## Computed values for crystals of two elements: mean nearest-neighbour distance, minimum direct gap and density

For each of 8 crystals of two elements, the table gives the mean nearest-neighbour distance, minimum direct gap and density as calculated with rVV10 in the unnamed code.

| crystal | structure | mean nearest-neighbour distance (Å) | minimum direct gap (eV) | density (g/cm³) |
|---|---|---|---|---|
| PbSe | P4/nmm | 3.03 | 0.7 | 8.0 |
| MoSe2 | P-6m2 | 2.57 | 1.3 | 6.4 |
| As2Se3 | C2/m | 2.56 | 0.5 | 5.1 |
| Nb2S5 | Pmmn | 2.28 | 0.9 | 2.9 |
| SiS2 | Ibam | 2.16 | 2.8 | 2.1 |
| BAs | zinc blende | 2.09 | 3.3 | 5.0 |
| AlN | Fmm2 | 1.82 | 2.0 | 2.7 |
| H3C5 | P2_1/c | 1.17 | 2.4 | 1.4 |

The density ranges from 1.4 g/cm³ for H3C5 to 8.0 g/cm³ for PbSe. The densities and mean nearest-neighbour distances broadly rise together: crystals with a higher density mostly show a larger mean nearest-neighbour distance. The tendency does not hold for BAs and Nb2S5. Here the crystal with the higher density, BAs (5.0 g/cm³ against 2.9 g/cm³), has the smaller mean nearest-neighbour distance (2.09 Å against 2.28 Å). The mean density is 6.5 g/cm³ for the 3 crystals that contain selenium and 2.8 g/cm³ for the remainder.